Calculated minimum direct gap, effective hole mass and formation energy for crystals that contain tin

This brief covers 14 crystals that contain tin. Their minimum direct gap, effective hole mass and formation energy were calculated with PBEsol, run in VASP. The mean atomic mass is not a calculated result but follows from the formula.

\begin{tabular}{lrrrrr}
\hline
crystal & structure & minimum direct gap (eV) & hole mass (mₑ) & mean atomic mass (u) & formation energy (eV/atom) \\
\hline
Cs2CdSnBr5Cl & Amm2 & 1.527 & 0.218 & 93.19 & -1.384 \\
Sn2Pb3O7 & I4/mmm & 2.373 & 0.938 & 80.92 & -1.380 \\
BaSn2PbO6 & Imm2 & 1.756 & 2.342 & 67.79 & -1.901 \\
TiSnPb2O6 & P2\_1/c & 1.512 & 0.743 & 67.70 & -1.946 \\
Ag2WSnO6 & R-3 & 1.794 & 1.967 & 61.43 & -1.352 \\
RbSn2Sb3O12 & R-3 & 1.801 & 5.648 & 48.90 & -1.421 \\
NaGaSnS4 & I-4 & 2.422 & 1.004 & 48.52 & -0.701 \\
HfSiSn2O8 & I-4 & 2.416 & 2.916 & 47.67 & -2.407 \\
Ga4SnO8 & C2/m & 2.132 & 2.873 & 40.43 & -1.917 \\
WSnH2O6 & R-3 & 2.587 & 1.103 & 40.06 & -1.507 \\
Ca2ZrSnO6 & R3m & 3.549 & 1.402 & 38.61 & -2.769 \\
Ca3Nb2SnO9 & P-3m1 & 1.649 & 3.010 & 37.92 & -2.622 \\
Ti2GeSnO8 & Pmmm & 1.355 & 1.628 & 34.59 & -2.426 \\
Ti3SnO8 & R-3 & 1.863 & 0.750 & 32.53 & -2.630 \\
\hline
\end{tabular}

In this table the minimum direct gap and the mean atomic mass show no clear relation. Cs2CdSnBr5Cl (1.527 eV) and TiSnPb2O6 (1.512 eV) differ little in minimum direct gap. Their mean atomic mass, however, is 93.19 u and 67.70 u respectively.